Below are the density and maximum zone-centre phonon frequency without LO shift of 15 crystals that contain tantalum. The values are results of optB88-vdW calculations carried out with CP2K. Unlike the other columns, the mean atomic mass is not calculated but taken from the formula.

```
crystal             mean atomic mass (u)  density (g/cm³)  max. phonon at Γ, no LO shift (cm⁻¹)
TaRu (CsCl type)                  141.01           14.728                                128.20
TaAu2 (I4/mmm)                    191.63           18.039                                144.89
TaVMo (P3m1)                      109.28           11.465                                220.10
TaP (rock salt)                   105.96           10.789                                251.24
TaSe2 (CdI2 type)                 112.96            8.227                                256.75
TaSnS4 (P2/m)                      71.32            5.266                                341.30
LiTaTe2 (P6_3/mmc)                110.77            7.928                                348.55
TaN (zinc blende)                  97.48           12.142                                361.85
TaS2 (P6_3/mmc)                    81.69            6.893                                399.93
ZrTaN2 (P-3m1)                     75.05           10.681                                481.82
TiTaN2 (P-3m1)                     64.21           10.264                                511.31
TaN (NiAs type)                    97.48           14.977                                513.33
TaN (WC type)                      97.48           14.916                                527.06
Ta2CN (P-6m2)                      96.98           14.397                                662.55
TaNbC2 (P-6m2)                     74.47           10.963                                730.32
```

There is a tendency for the maximum zone-centre phonon frequency without LO shift to be lower in crystals whose mean atomic mass is higher. The trend is broken by TaN (NiAs type) and TaSnS4. With 97.48 u, TaN (NiAs type) has a higher mean atomic mass than TaSnS4 with 71.32 u, but the maximum zone-centre phonon frequency without LO shift of TaN (NiAs type) (513.33 cm⁻¹) is higher than that of TaSnS4 (341.30 cm⁻¹). For ZrTaN2 and TaNbC2, the mean atomic mass is nearly the same (75.05 u, 74.47 u), whereas the maximum zone-centre phonon frequency without LO shift is 481.82 cm⁻¹ for ZrTaN2 and 730.32 cm⁻¹ for TaNbC2.